### Computed minimum direct gap, refractive index and birefringence for a set of crystals that contain zirconium

Calculations with r2SCAN+D3(BJ)-ATM in the unnamed code gave the minimum direct gap, refractive index and birefringence of the 6 crystals that contain zirconium shown below.

| crystal | minimum direct gap (eV) | long-wavelength refractive index | birefringence, extraordinary less ordinary index |
|---|---|---|---|
| ZrHfO4 (I-4m2) | 4.861 | 2.0 | -0.03 |
| Zr2SiGeO8 (I-4m2) | 5.487 | 2.0 | 0.07 |
| BaZrO3 (cubic perovskite) | 3.968 | 2.1 | 0.00 |
| BaZrO3 (I4/mcm) | 3.763 | 2.1 | 0.00 |
| Sr2ZrTiO6 (I4/m) | 3.162 | 2.2 | 0.01 |
| ZrTiO4 (I-4m2) | 2.938 | 2.3 | -0.13 |

Where the minimum direct gap is larger, the refractive index is mostly lower.